Each row of the table is one of 9 point defects in crystals that contain oxygen. The columns hold distance to the site's neighbours, change in volume per atom, maximum atomic spin moment and maximum gap near the Fermi level. These were obtained from calculations with r2SCAN in the unnamed code.

```
crystal    crystal structure                      defect  mean distance to neighbours (Å)  change in volume (%)  max. spin moment of an atom (μB)  max. gap near the Fermi level (eV)
SiO2                P4_12_12                      25% Fe                           1.7740                -1.273                             3.103                                2.47
GaInO3              P6_3/mmc  Ni-doped, cell of 40 atoms                           1.9141                -0.369                             0.797                                0.71
SrTiO3      cubic perovskite  Ir-doped, cell of 40 atoms                           1.9766                 0.294                             0.518                                1.19
ZrO2                  Pca2_1  Ag-doped, cell of 24 atoms                           2.2437                 0.001                             0.432                                3.01
GeNi2O4               spinel  Cl-doped, cell of 56 atoms                           2.2832                 2.119                             1.679                                0.40
Sc2AlGaO6                 Cm  Cl-doped, cell of 40 atoms                           2.5144                 3.509                             0.203                                2.77
BaZrO3      cubic perovskite                     8.33% P                           2.5223                 8.405                             0.481                                2.32
SrWO4                 I4_1/a   K-doped, cell of 24 atoms                           2.7021                 1.955                             0.087                                4.92
ScFeBi2O6                 R3                    16.7% Cl                           2.9028                21.329                             3.295                                1.62
```

As a rule, the maximum atomic spin moment is smaller in crystals whose maximum gap near the Fermi level is larger. The tendency does not hold for every pair. For SiO2 with 25% Fe, the maximum gap near the Fermi level is larger than for Ir-doped SrTiO3 (2.47 eV and 1.19 eV), but the maximum atomic spin moment is larger (3.103 μB and 0.518 μB). The largest maximum gap near the Fermi level in the table is that of K-doped SrWO4, 4.92 eV. The smallest is that of Cl-doped GeNi2O4, 0.40 eV.